### Young's modulus and density of crystals of four elements

What we had here were 14 crystals of four elements, and for each of them we calculated the Young's modulus and density with PET-MAD-S 1.6, using UPET 0.3.1.

| crystal | structure | Young's modulus (GPa) | density (g/cm³) |
|---|---|---|---|
| HfTi3As3C | R3m | 198.06 | 7.34 |
| NbV2CN2 | Immm | 344.07 | 6.80 |
| Al6GaSbAs6 | Cm | 94.68 | 4.00 |
| Cd2SnPbP4 | I-4 | 65.65 | 5.34 |
| ZnCu2GeS4 | I-42m | 85.63 | 4.40 |
| Ag2HgSnSe4 | I-42m | 28.50 | 6.26 |
| TaNbGeSe | P1 | 239.04 | 10.07 |
| Sr2LuVO6 | P4/mmm | 205.76 | 6.29 |
| ScGaIn4N6 | Cm | 155.26 | 6.22 |
| SrHfB2C2 | P-3m1 | 395.64 | 8.29 |
| LiCdAu2Pt4 | Pmmm | 116.62 | 16.76 |
| Mg2Zn4Se3S3 | P3m1 | 67.52 | 4.01 |
| Ta2NbWC4 | R3m | 368.42 | 13.01 |
| CaMg2CdS4 | Cm | 37.97 | 2.70 |

- LiCdAu2Pt4 stood out with the highest density of the set, 16.76 g/cm³, and CaMg2CdS4 with the lowest density, 2.70 g/cm³.
- There was a rough trend: a higher density tended to come with a higher Young's modulus.
- An exception we marked was Ag2HgSnSe4. Its density of 6.26 g/cm³ was higher than the 4.00 g/cm³ of Al6GaSbAs6, but its Young's modulus of 28.50 GPa came out lower than the 94.68 GPa of Al6GaSbAs6.

The calculations said nothing about whether all of these crystals can be made. A few of them exist only on paper.